The following values of electron affinity and ionisation energy were computed for 10 sheets that contain selenium. All calculations were performed with MS2 in GPAW 26.7.0. The calculations were performed on structures previously relaxed with PBE+D3(BJ).

| crystal | form | electron affinity (eV) | ionisation energy (eV) |
|---|---|---|---|
| HfSeS | single layer | 5.215 | 5.971 |
| GeSnSe4 | single layer | 5.507 | 5.912 |
| InSe | 2 layers | 4.449 | 5.823 |
| ZrSe2 | 2 layers | 5.255 | 5.791 |
| HfSe2 | 2 layers | 5.119 | 5.701 |
| GaSe | 2 layers | 3.768 | 5.682 |
| Bi2Te2Se | single layer | 4.484 | 5.479 |
| MoSe2 | 4 layers | 4.191 | 5.152 |
| PtSe2 | 3 layers | 4.740 | 4.756 |
| WSeS | 4 layers | 3.654 | 4.592 |

Of the crystals listed, GeSnSe4 has the largest electron affinity (5.507 eV), while WSeS has the smallest electron affinity (3.654 eV). Crystals with a larger electron affinity are generally found to have a higher ionisation energy as well, although the trend is not followed in every case. An exception to this is found in PtSe2 and GaSe. The electron affinity of PtSe2 is larger (4.740 eV against 3.768 eV), yet its ionisation energy is lower, at 4.756 eV compared with 5.682 eV.